# Crystals that contain germanium: band gaps

Calculated with RPBE in ABINIT 10.8.3, the band gaps of 6 crystals that contain germanium are collected in the table below. The crystal structures had been relaxed with PBE before these calculations. Mean atomic masses in the table follow directly from the formulas and are not results of the calculations.

```
crystal,structure,band gap (eV),mean atomic mass (u)
Si2GeO6,C2,4.78,24.98
Si2GeN4,P2_1/m,3.54,26.40
GeSnO3,Amm2,1.05,47.87
LaCo2SiGe,I4mm,0.00,71.50
TiTaSiGe,Pmm2,0.00,82.38
BaLaZn2Ge2,P-6m2,0.00,92.04
```

The mean atomic mass and the band gap tend to move in opposite directions: crystals with a higher mean atomic mass mostly show a smaller band gap.

These results do not show whether each crystal can be made. Some are known only on paper.